The table below lists the volume per atom, bulk modulus and Debye temperature of 14 crystals that contain copper, all calculated with PET-OMat-S in UPET 0.3.1.

```
crystal            structure  volume per atom (Å³)  bulk modulus (GPa)  elastic Debye temperature (K)
CoNi2Cu                 R-3m                  11.0                 181                         449.21
TiCuRu2               P4/mmm                  13.7                 205                         413.16
TiCu2Mo                 Pmmm                  13.9                 158                         355.56
NiCu2Pt               P4/mmm                  12.6                 180                         323.18
CuRhO2                  R-3m                  12.0                 157                         318.90
Ta2AlCu                 Pmmm                  15.9                 163                         286.50
ZnCdCu4Ge2Se8           Amm2                  23.2                  57                         248.13
InCuSeS                   Cc                  23.5                  58                         245.78
In2CoCu              Heusler                  16.1                 101                         226.11
Cu3Ag3Sn2               Amm2                  17.2                  85                         184.83
CuAg3Pd2Sn2               Pm                  17.5                 101                         183.79
Cd2CuAg3Sn2Se8            C2                  27.9                  46                         183.09
CuAgPt          half-Heusler                  17.1                 118                         175.09
Th2Cu                 I4/mcm                  25.7                  65                         141.87
```

- TiCuRu2 came out with the highest bulk modulus (205 GPa), while Cd2CuAg3Sn2Se8 had the lowest bulk modulus (46 GPa).
- In most cases, a crystal with a larger volume per atom showed a lower bulk modulus.
- TiCuRu2 and CuRhO2 were one exception. Although TiCuRu2 had the larger volume per atom (13.7 Å³, against 12.0 Å³ for CuRhO2), its bulk modulus of 205 GPa was higher than the 157 GPa of CuRhO2.
- The mean bulk modulus was 54 GPa among the 3 crystals that contain selenium and 138 GPa among the rest.